This table gives the mean nearest-neighbour distance, Debye temperature and elastic constant C12 of 19 elemental crystals, as obtained from MEAM calculations carried out in LAMMPS.

| crystal | mean nearest-neighbour distance (Å) | elastic Debye temperature (K) | C12 (GPa) |
|---|---|---|---|
| Li (R-3m) | 3.11 | 380 | 11.51 |
| Mg (fcc) | 3.20 | 377 | 29.14 |
| Al (hcp) | 2.83 | 451 | 60.14 |
| Al (fcc) | 2.86 | 432 | 62.05 |
| Si (diamond) | 2.35 | 641 | 67.06 |
| Pd (Fd-3m) | 2.72 | 365 | 109.80 |
| Cr (bcc) | 2.50 | 599 | 115.12 |
| V (bcc) | 2.60 | 406 | 121.76 |
| Cu (fcc) | 2.55 | 352 | 125.25 |
| Co (Fd-3m) | 2.43 | 474 | 131.90 |
| Nb (bcc) | 2.86 | 249 | 138.14 |
| Fe (bcc) | 2.48 | 484 | 138.99 |
| Co (fcc) | 2.50 | 472 | 152.33 |
| Pd (P6_3/mmc) | 2.75 | 285 | 170.71 |
| Co (bcc) | 2.43 | 448 | 174.94 |
| Pt (hcp) | 2.76 | 254 | 241.25 |
| Pt (fcc) | 2.77 | 239 | 254.56 |
| C (diamond) | 1.54 | 1681 | 346.24 |
| C (P6_3/mmc) | 1.52 | 1701 | 352.63 |

Among the crystals in the table, Mg has the largest mean nearest-neighbour distance (3.20 Å) and C (P6_3/mmc) has the smallest mean nearest-neighbour distance (1.52 Å). Looking down the table, one sees that the Debye temperature mostly runs opposite to the mean nearest-neighbour distance: crystals with a larger mean nearest-neighbour distance usually have a lower Debye temperature. The trend does not hold for Al (hcp) and Cu. Although Al (hcp) has the larger mean nearest-neighbour distance of the two (2.83 Å against 2.55 Å), its Debye temperature is higher than that of Cu (451 K against 352 K).